**Calculated outward shift of the neighbours and maximum shift of a host atom of point defects in crystals that contain oxygen**

Below are 9 point defects in crystals that contain oxygen with their outward shift of the neighbours and maximum shift of a host atom, as calculated using MACE 0.3.16 with MACE-MPA-0.

| crystal | crystal structure | defect | mean outward shift of neighbours (Å) | max. shift of a host atom (Å) |
|---|---|---|---|---|
| SiGeO4 | I-4 | Si vacancy, cell of 29 atoms | -0.3 | 0.943 |
| In2SiGeO7 | Cm | O vacancy (site 2 of 5), cell of 32 atoms | -0.2 | 0.635 |
| Rb2SnO2 | P2_12_12_1 | O vacancy (4-fold site), cell of 39 atoms | -0.3 | 0.394 |
| ZrHf2NbO8 | Amm2 | O vacancy (site 2 of 6), cell of 23 atoms | -0.3 | 0.329 |
| CsNbWO6 | Imma | Cs vacancy, cell of 35 atoms | 0.0 | 0.235 |
| GeSn3O8 | Immm | O vacancy (site 3 of 3), cell of 23 atoms | 0.0 | 0.222 |
| LiTa2AgO6 | R3 | Ag-on-Li antisite, cell of 40 atoms | 0.1 | 0.161 |
| ZrO2 | Pca2_1 | O vacancy (3-fold site), cell of 23 atoms | 0.1 | 0.116 |
| BaTiO3 | R3m | Ba vacancy, cell of 34 atoms | 0.1 | 0.087 |

By and large, outward shift of the neighbours decreases as maximum shift of a host atom increases across these crystals. Compare the O vacancy in In2SiGeO7 with the O vacancy in ZrHf2NbO8. The maximum shift of a host atom of the O vacancy in In2SiGeO7 is larger (0.635 Å against 0.329 Å), yet its outward shift of the neighbours (-0.2 Å) is larger than that of the O vacancy in ZrHf2NbO8 (-0.3 Å). Of the crystals in the table, 3 contain germanium. Their mean maximum shift of a host atom is 0.600 Å, compared with 0.220 Å for the remainder. Maximum shift of a host atom ranges from 0.087 Å for the Ba vacancy in BaTiO3 up to 0.943 Å for the Si vacancy in SiGeO4.